# Calculated density, density of states near the Fermi level and band gap for crystals that contain oxygen

The table below lists the density, density of states near the Fermi level and band gap of 7 crystals that contain oxygen, all calculated with rev-vdW-DF2 in Quantum ESPRESSO 7.5.

```
crystal    structure  density (g/cm³)  DOS within 0.2 eV of the Fermi level (states/eV per atom)  band gap (eV)
HfCu2SnO4         Cm             7.43                                                       0.19          0.000
Cu2GeSnO4         Cm             5.16                                                       0.32          0.000
IrTeO           P3m1            10.94                                                       1.10          0.000
TiCuPbO4        I4mm             7.34                                                       0.14          0.000
IrSO            P3m1             9.25                                                       0.95          0.000
TlAuO2          P4mm            11.61                                                       0.72          0.000
CdSiO2         P-6m2             5.54                                                       0.06          0.000
```

Crystals with a higher density mostly have a higher density of states near the Fermi level as well. Not every pair fits. TiCuPbO4 has a density of 7.34 g/cm³ and Cu2GeSnO4 one of 5.16 g/cm³, so the density of TiCuPbO4 is higher, but the density of states near the Fermi level of TiCuPbO4 is lower: 0.14 states/eV per atom, compared with 0.32 states/eV per atom for Cu2GeSnO4.